In the table below are the density, lattice parameter a and bulk modulus of 10 crystals of the Cu3Au type. These values were not taken from elsewhere but calculated by us with PW91 in SIESTA.

```
crystal  density (g/cm³)  a (Å)  bulk modulus (GPa)
TaIr3             20.828  3.924                 324
TaCo3             12.422  3.630                 254
AgPt3             17.942  4.003                 196
ScIn3              6.901  4.542                  56
LiPt3             16.832  3.880                 184
NiCu3              8.993  3.584                 161
Ti3Au              8.366  4.074                 133
Ni3Si              7.866  3.506                 234
AgAu3             15.931  4.176                 118
Pt3Pb             18.409  4.150                 170
```

The bulk modulus ranges from 56 GPa for ScIn3 up to 324 GPa for TaIr3. There is a general tendency for the lattice parameter a to be smaller where the bulk modulus is higher, even if not every crystal follows it. The comparison between TaIr3 and NiCu3 runs the other way. Although the bulk modulus of TaIr3 is higher, at 324 GPa against 161 GPa, its lattice parameter a is larger, at 3.924 Å against 3.584 Å.